**Computed minimum optical phonon frequency and longitudinal speed of sound for crystals of four elements**

We calculated the minimum optical phonon frequency and longitudinal speed of sound of 12 crystals of four elements. The calculations used MACE-MPA-0 and were run in MACE.

```
crystal,structure,min. optical phonon at Γ (cm⁻¹),longitudinal speed of sound (km/s)
ZnCdHgTe3,Cm,31.1,3.05
SrCa2BiP,P4/mmm,-26.9,3.09
AlGa3Sb3As,Amm2,46.5,4.16
CdCu2SnO4,C2/m,65.8,4.74
AlGaBAs3,C222_1,79.8,5.21
NaLiCu2O4,P-1,115.5,5.31
ZrTa2SiC2,P-3m1,71.4,5.46
TiTa2CN2,Pm,96.6,5.77
Ba2SrTi3O9,P3m1,92.7,5.79
AlInCdO4,R3m,72.0,5.80
Zr2TiSiO8,C2/m,-137.8,8.59
Ca2SiGeO6,Fm-3m,-182.4,8.90
```

Here the minimum optical phonon frequency and the longitudinal speed of sound seem unrelated. Neither tracks the other in a clear way. Of all crystals in the table, NaLiCu2O4 has the highest minimum optical phonon frequency and Ca2SiGeO6 the lowest.

Imaginary phonon frequencies are shown in the table with a negative sign. Any such value means that this form of the structure is not stable. Calculations of this kind do not tell us whether each crystal can be made. Some of them exist only on paper.